Calculated effective hole mass, maximum zone-centre phonon frequency without LO shift and band gap of crystals of space group Amm2

We calculated the effective hole mass, maximum zone-centre phonon frequency without LO shift and band gap of 12 crystals of space group Amm2. The method was PBEsol, and the program was Quantum ESPRESSO. The mean atomic mass comes from the formula alone, not from the calculations.

| crystal | mean atomic mass (u) | hole mass (mₑ) | max. phonon at Γ, no LO shift (cm⁻¹) | band gap (eV) |
|---|---|---|---|---|
| Mg4H7F | 10.27 | 1.30 | 1457.8 | 3.740 |
| ZnBe3O4 | 19.55 | 1.33 | 902.1 | 3.560 |
| Li2TaNbO6 | 38.37 | 3.18 | 881.7 | 3.411 |
| HfSi3C4 | 38.85 | 1.42 | 843.1 | 0.872 |
| Sr2ZrTiO6 | 41.03 | 1.40 | 767.1 | 2.786 |
| BaSrZr2O6 | 50.34 | 1.30 | 752.5 | 3.238 |
| ScTaPb2O6 | 73.63 | 0.57 | 749.1 | 2.789 |
| Ga3AlN4 | 36.52 | 0.44 | 697.0 | 2.217 |
| Al4As3P | 45.46 | 0.25 | 399.7 | 1.170 |
| GaIn3P4 | 67.26 | 0.14 | 340.0 | 0.541 |
| MgZnCd2Se4 | 78.80 | 0.23 | 293.5 | 0.954 |
| K4Ag2BiAs | 82.00 | 1.50 | 212.2 | 0.989 |

The maximum zone-centre phonon frequency without LO shift is highest for Mg4H7F (1457.8 cm⁻¹) and lowest for K4Ag2BiAs (212.2 cm⁻¹). In most cases, a crystal with a higher mean atomic mass has a lower maximum zone-centre phonon frequency without LO shift. This is a tendency, not a law.

Ga3AlN4 and Sr2ZrTiO6 are a counterexample. With 41.03 u against 36.52 u, Sr2ZrTiO6 has the higher mean atomic mass. But its maximum zone-centre phonon frequency without LO shift is higher: 767.1 cm⁻¹, against 697.0 cm⁻¹ for Ga3AlN4. ScTaPb2O6 and Al4As3P also break the trend. The mean atomic mass of ScTaPb2O6 is higher, at 73.63 u against 45.46 u. But the maximum zone-centre phonon frequency without LO shift of ScTaPb2O6 is higher, at 749.1 cm⁻¹ against 399.7 cm⁻¹. The band gaps here come from PBEsol. They are usually smaller than measured ones. Some of these crystals exist only on paper. Calculations like these do not show which ones can be made.